### Computed distance to the site's neighbours and change in volume per atom of point defects in crystals that contain nitrogen

This table holds calculated distance to the site's neighbours and change in volume per atom for 8 point defects in crystals that contain nitrogen. The calculations used PET-MAD-S 1.6 and were run in UPET.

```
crystal    crystal structure                      defect  mean distance to neighbours (Å)  change in volume (%)
ZrHfTi4N6               C2/m                     16.7% C                           2.1925                  1.35
TaWMoN3                 P3m1  Na-doped, cell of 24 atoms                           2.2936                 -0.27
Hf3CN2                 P-3m1                    5.56% Pb                           2.4896                  2.25
WMoN2               P6_3/mmc                    12.5% Sn                           2.4022                  2.75
NbN                  WC type                    12.5% Ta                           2.2222                 -0.23
TiMoN                 I4_1md                      10% Bi                           2.4908                  3.35
Hf2CN                 P4/mmm                     12.5% S                           2.4521                  2.72
Ga2PN                   P3m1                    12.5% Si                           1.7896                 -1.07
```

The change in volume per atom and the distance to the site's neighbours tend to move together in this set: crystals with a larger change in volume per atom usually have a larger distance to the site's neighbours. The tendency does not hold for ZrHfTi4N6 with 16.7% C and Na-doped TaWMoN3. With 1.35 % against -0.27 %, ZrHfTi4N6 with 16.7% C has the larger change in volume per atom, but its distance to the site's neighbours, 2.1925 Å, is smaller than that of Na-doped TaWMoN3, 2.2936 Å. The largest change in volume per atom in the table belongs to TiMoN with 10% Bi (3.35 %), the smallest to Ga2PN with 12.5% Si (-1.07 %).